Below we give the formation energy and band gap for 13 crystals that contain oxygen, as calculated with r2SCAN in GPAW. The mean atomic mass does not come from the calculations but follows directly from the formula.

| crystal | structure | formation energy (eV/atom) | mean atomic mass (u) | band gap (eV) |
|---|---|---|---|---|
| TiNbO4 | I4_1/a | -2.937 | 34.1 | 0.0 |
| CaRuO3 | I4/mcm | -2.016 | 37.8 | 0.0 |
| Nb2O5 | P2/m | -2.898 | 38.0 | 2.1 |
| ZrGeO4 | P2_1/c | -2.682 | 38.0 | 3.1 |
| NbRuO4 | Cmmm | -2.037 | 43.0 | 0.0 |
| WSiO4 | I4_1md | -2.236 | 46.0 | 0.8 |
| Sr3Zr2PbO9 | P4/mmm | -2.986 | 53.1 | 1.7 |
| BaCuO2 | Cmcm | -1.798 | 58.2 | 0.0 |
| CaTiPb2O6 | P4mm | -2.172 | 59.8 | 1.0 |
| SrZrSnPbO6 | F-43m | -2.586 | 60.1 | 3.8 |
| Pb2As2O7 | Fd-3m | -1.055 | 61.5 | 0.0 |
| NbAlPb2O6 | Amm2 | -2.345 | 63.0 | 1.8 |
| HfO2 | P6_222 | -3.366 | 70.2 | 5.0 |

The table spans formation energy values between -3.366 eV/atom, for HfO2, and -1.055 eV/atom, for Pb2As2O7. A higher formation energy mostly goes with a smaller band gap in this set. One exception is CaTiPb2O6: its formation energy is higher than that of TiNbO4 (-2.172 eV/atom against -2.937 eV/atom), yet its band gap is larger (1.0 eV against 0.0 eV).